## Results for crystals with the zinc-blende structure, density and volume per atom

Below are the density and volume per atom for 8 crystals with the zinc-blende structure, calculated with SVWN5 as implemented in VASP 6.6.1. The mean atomic mass in the table is not a calculated result but follows directly from the formula.

```
crystal,density (g/cm³),mean atomic mass (u),volume per atom (Å³)
BP,3.05,21,11.4
AlN,3.32,20,10.3
ZnS,4.34,49,18.6
CdS,5.00,72,24.0
BAs,5.34,43,13.3
GaSb,5.74,96,27.7
CdSe,5.83,96,27.3
GaN,6.29,42,11.1
```

There is a general tendency for the volume per atom to be larger where the mean atomic mass is higher, with some exceptions. This does not hold for GaN and BP: the mean atomic mass of GaN is higher (42 u compared with 21 u), but its volume per atom is smaller, 11.1 Å³ against 11.4 Å³. Looking at the volume per atom, the extremes are GaSb at 27.7 Å³ and AlN at 10.3 Å³.